**Calculated distance to the site's neighbours and change in volume per atom for point defects in crystals that contain gallium**

The table lists the distance to the site's neighbours and change in volume per atom of 12 point defects in crystals that contain gallium, all calculated with LDA in the unnamed code.

| crystal | crystal structure | defect | mean distance to neighbours (Å) | change in volume (%) |
|---|---|---|---|---|
| MnGaCo2 | Heusler | Pb-doped, cell of 32 atoms | 2.53 | 2.7 |
| AlGaInAs3 | Cm | Pb-doped, cell of 36 atoms | 2.72 | 2.4 |
| BaGa6Ir | P4/mmm | La-doped, cell of 32 atoms | 3.35 | −1.4 |
| Y2Ga8Co | P4/mmm | 6.25% In | 2.98 | 1.7 |
| GaInSbAs | R3m | Be-doped, cell of 28 atoms | 2.38 | −2.7 |
| Ga2BiAs | R3m | Te-doped, cell of 52 atoms | 2.75 | 1.5 |
| Ga3InSb4 | R3m | Sn-doped, cell of 32 atoms | 2.81 | 2.2 |
| Ga2InN3 | P3m1 | Pb-doped, cell of 36 atoms | 2.16 | 1.0 |
| K2Ga3 | I4/mmm | 3.33% Hg | 2.83 | 0.3 |
| InGaZnO4 | R3m | Ge-doped, cell of 28 atoms | 1.86 | 1.2 |
| Ga2BP3 | Cc | Se-doped, cell of 36 atoms | 2.12 | 0.7 |
| AlGa3P4 | P-43m | Sn-doped, cell of 32 atoms | 2.50 | 1.3 |

The distance to the site's neighbours is largest for La-doped BaGa6Ir at 3.35 Å and smallest for Ge-doped InGaZnO4 at 1.86 Å. In these data, the change in volume per atom does not follow the distance to the site's neighbours in any clear way.